For 6 crystals that contain aluminium, the table gives formation energy, longitudinal speed of sound and Young's modulus as calculated with MACE-MPA-0 in MACE 0.3.16.

| crystal | formation energy (eV/atom) | longitudinal speed of sound (km/s) | Young's modulus (GPa) |
|---|---|---|---|
| Al7BSb4As4 (Pm) | -0.12 | 4.81 | 64.92 |
| Al2Ga3InSb4As2 (Cm) | -0.21 | 4.20 | 66.95 |
| Al3InS6 (R3) | -0.87 | 6.42 | 100.65 |
| ScAlInN3 (P3m1) | -0.91 | 7.80 | 278.66 |
| YAl3PN3 (Cm) | -1.22 | 7.76 | 158.91 |
| HfAl2SnO6 (P4/mmm) | -2.60 | 6.92 | 284.57 |

With -0.12 eV/atom, Al7BSb4As4 has the highest formation energy in the table, while HfAl2SnO6 has the lowest, -2.60 eV/atom. As a rule, a higher formation energy goes with a lower Young's modulus in this table. Compare ScAlInN3 with YAl3PN3: ScAlInN3 has the higher formation energy, -0.91 eV/atom against -1.22 eV/atom, and still its Young's modulus (278.66 GPa) is higher than that of YAl3PN3 (158.91 GPa).